We calculated elastic constant C12, minimum optical phonon frequency and elastic constant C11 for 11 crystals that contain aluminium with PBEsol, using VASP, and put the results in the table below.

| crystal | C12 (GPa) | min. optical phonon at Γ (cm⁻¹) | C11 (GPa) |
|---|---|---|---|
| AlFe3Si (Pm-3m) | 15.03 | −108.22 | 344 |
| YAlAs2 (P4/mmm) | 66.19 | −69.04 | 143 |
| HgAl2Se4 (I-4) | 23.81 | 50.03 | 53 |
| Al3Ga2AsP4 (R3m) | 52.46 | 54.00 | 155 |
| Sc3Al2InN6 (P3m1) | 131.56 | 92.78 | 423 |
| AlGaB2As4 (P-42m) | 66.26 | 103.52 | 150 |
| TaAl5 (P6_322) | 64.88 | 104.87 | 186 |
| SrAlSnH (P3m1) | 32.94 | 110.70 | 119 |
| Al3Cu (I4/mmm) | 75.91 | 118.02 | 169 |
| TiAl2Ru (F-43m) | 161.19 | 189.19 | 194 |
| TiAl (I4_1/amd) | 146.39 | 201.92 | 163 |

- Roughly speaking, crystals with a higher elastic constant C12 tend to have a higher minimum optical phonon frequency too.
- One exception is YAlAs2 against SrAlSnH: YAlAs2 has the higher elastic constant C12 (66.19 GPa versus 32.94 GPa), but its minimum optical phonon frequency is lower, −69.04 cm⁻¹ versus 110.70 cm⁻¹.
- With elastic constant C12 at 66.19 GPa and 66.26 GPa, YAlAs2 and AlGaB2As4 are practically twins there, but not in minimum optical phonon frequency, where they have −69.04 cm⁻¹ and 103.52 cm⁻¹.
- The range of minimum optical phonon frequency runs from −108.22 cm⁻¹ for AlFe3Si up to 201.92 cm⁻¹ for TiAl.

Any phonon frequency listed below zero is really an imaginary frequency. When that shows up, we read it as the structure not being stable in this form.